## Results on effective hole mass, entropy at 298 K, elastic constant C44 and density for crystals that contain phosphorus

Listed here are 10 crystals that contain phosphorus with their effective hole mass, entropy at 298 K, elastic constant C44 and density, each obtained from a PBEsol calculation in VASP.

```
crystal            hole mass (mₑ)  entropy at 298 K (J/(K·mol of atoms))  C44 (GPa)  density (g/cm³)
InP (zinc blende)            0.11                                   32.3         43             4.77
AlIn2AsP2 (I-4m2)            0.16                                   30.9         43             4.46
CaCd2P2 (P-3m1)              0.17                                   34.5         34             5.00
Ga4AsP3 (R3m)                0.18                                   27.7         45             4.48
SrZn2P2 (P-3m1)              0.21                                   31.7         34             4.67
Al2SbP (P-4m2)               0.24                                   27.5         45             3.49
MgGeP2 (I-42d)               0.27                                   26.4         45             3.01
AlB2AsP2 (I-4m2)             0.28                                   16.1         99             3.43
GaBPN (P3m1)                 0.39                                   13.9         85             4.45
Al4P3N (P-43m)               0.40                                   19.0         70             2.57
```

Looking across the table, entropy at 298 K tends to fall as elastic constant C44 rises, although the trend is not strict. The trend does not hold for InP and SrZn2P2. Although InP has the higher elastic constant C44 (43 GPa against 34 GPa), its entropy at 298 K is higher: 32.3 J/(K·mol of atoms) against 31.7 J/(K·mol of atoms). Ranked by entropy at 298 K, CaCd2P2 stands at the top with 34.5 J/(K·mol of atoms) and GaBPN at the bottom with 13.9 J/(K·mol of atoms).

Calculations of this kind do not show whether all of these crystals can be made, and some exist only on paper.